The table below lists Poisson's ratio and volume per atom for 14 crystals of space group R3m, calculated with CHGNet 0.3.0 in the chgnet package.

```
crystal      Poisson's ratio  volume per atom (Å³)
Al2O3                 0.3107                 9.287
NiBiO3                0.2802                12.255
Fe3AsO7               0.3522                12.766
MgCd2CuO4             0.4048                14.532
AlIn3N4               0.4107                14.657
ScIn3N4               0.3934                15.776
MgZnCd2O4             0.3813                14.683
MgCd2CoO4             0.3836                14.539
GaIn3N4               0.3833                14.995
TiZn3NiSiO8           0.3638                10.527
MgCd2HgO4             0.4161                16.279
TiZnNi3SiO8           0.3472                10.304
Fe3SbO7               0.3772                13.388
LuCrFeO4              0.3905                12.683
```

As a rule, volume per atom and Poisson's ratio go up together here: a larger volume per atom mostly comes with a higher Poisson's ratio. GaIn3N4 goes against this: its volume per atom is larger than that of MgCd2CuO4 (14.995 Å³ against 14.532 Å³), yet its Poisson's ratio is lower (0.3833 against 0.4048). MgZnCd2O4 and LuCrFeO4 are another exception: MgZnCd2O4 has the larger volume per atom (14.683 Å³ against 12.683 Å³), yet its Poisson's ratio is lower (0.3813 against 0.3905). Of all entries, MgCd2HgO4 has the highest Poisson's ratio, at 0.4161. NiBiO3 has the lowest, at 0.2802.